**Numerical results for crystals that contain zirconium: density and volume per atom**

For 11 crystals that contain zirconium, the density and volume per atom were calculated with PET-OMat-S, using UPET 0.3.1, and are listed below. The calculations do not determine the mean atomic mass, which the formula gives.

```
crystal              density (g/cm³)  volume per atom (Å³)  mean atomic mass (u)
Sr2Zr2Sb3Cl3 (Amm2)             4.43                  31.1                  82.9
ZrTiSi2 (Pmc2_1)                4.93                  16.5                  48.8
MgZr11Si8 (P4/m)                5.57                  18.7                  62.6
Sr2ZrRuO6 (C2/m)                5.79                  13.3                  46.4
ZrHfGe2O6 (Pmm2)                5.98                  14.2                  51.1
Zr2Si (I4/mcm)                  5.99                  19.5                  70.2
ZrHfGeSnO8 (Pm)                 6.77                  12.0                  49.1
ZrMoC (I4_1md)                  7.42                  14.8                  66.4
Zr2Ag (I4/mmm)                  7.47                  21.5                  96.8
PbZrO3 (P4mm)                   7.69                  15.0                  69.3
ZrHf2SnO8 (P1)                  8.04                  12.0                  57.9
```

Across the table, the mean atomic mass mostly increases with the volume per atom. ZrTiSi2 and ZrHf2SnO8 depart from this tendency. The volume per atom of ZrTiSi2 is larger (16.5 Å³ against 12.0 Å³), but its mean atomic mass is lower (48.8 u against 57.9 u). A further exception concerns MgZr11Si8 and PbZrO3: MgZr11Si8 has the larger volume per atom (18.7 Å³ against 15.0 Å³), yet its mean atomic mass is lower (62.6 u against 69.3 u). A mean volume per atom of 13.3 Å³ is found for the 5 crystals that contain oxygen, compared with 20.4 Å³ for the rest.